Computed ionisation energy and band gap for sheets that contain gallium

We calculated the ionisation energy and band gap of 13 sheets that contain gallium. The calculations used LDA and were run in CP2K 2026.2.

```json
[
  {"crystal": "GaSBr", "form": "single layer", "ionisation energy (eV)": 6.48, "band gap (eV)": 1.348},
  {"crystal": "Ga3P2N", "form": "single layer", "ionisation energy (eV)": 5.07, "band gap (eV)": 1.148},
  {"crystal": "Ga3As2N", "form": "single layer", "ionisation energy (eV)": 4.80, "band gap (eV)": 0.188},
  {"crystal": "GaIn5Te6", "form": "single layer", "ionisation energy (eV)": 5.61, "band gap (eV)": 1.615},
  {"crystal": "Ga3SeS2", "form": "single layer", "ionisation energy (eV)": 5.88, "band gap (eV)": 2.167},
  {"crystal": "GaS", "form": "2 layers", "ionisation energy (eV)": 5.91, "band gap (eV)": 1.938},
  {"crystal": "GaIn2S3", "form": "single layer", "ionisation energy (eV)": 6.48, "band gap (eV)": 2.102},
  {"crystal": "AlGa2Se2S", "form": "single layer", "ionisation energy (eV)": 6.00, "band gap (eV)": 2.210},
  {"crystal": "CrGaS2Br2", "form": "2 layers", "ionisation energy (eV)": 5.87, "band gap (eV)": 0.261},
  {"crystal": "GaTe", "form": "3 layers", "ionisation energy (eV)": 4.83, "band gap (eV)": 0.486},
  {"crystal": "Ga5InTe6", "form": "single layer", "ionisation energy (eV)": 5.47, "band gap (eV)": 1.502},
  {"crystal": "GaP", "form": "single layer", "ionisation energy (eV)": 5.51, "band gap (eV)": 1.350},
  {"crystal": "Al2GaSe2S", "form": "single layer", "ionisation energy (eV)": 6.00, "band gap (eV)": 2.106}
]
```

Of the crystals in the table, 7 contain sulfur. They average 6.09 eV in ionisation energy. The remaining crystals average 5.21 eV. The band gap and the ionisation energy tend to rise together. A larger band gap usually comes with a higher ionisation energy. An exception to the trend: Ga3SeS2 has a larger band gap than GaSBr (2.167 eV against 1.348 eV), but a lower ionisation energy (5.88 eV against 6.48 eV).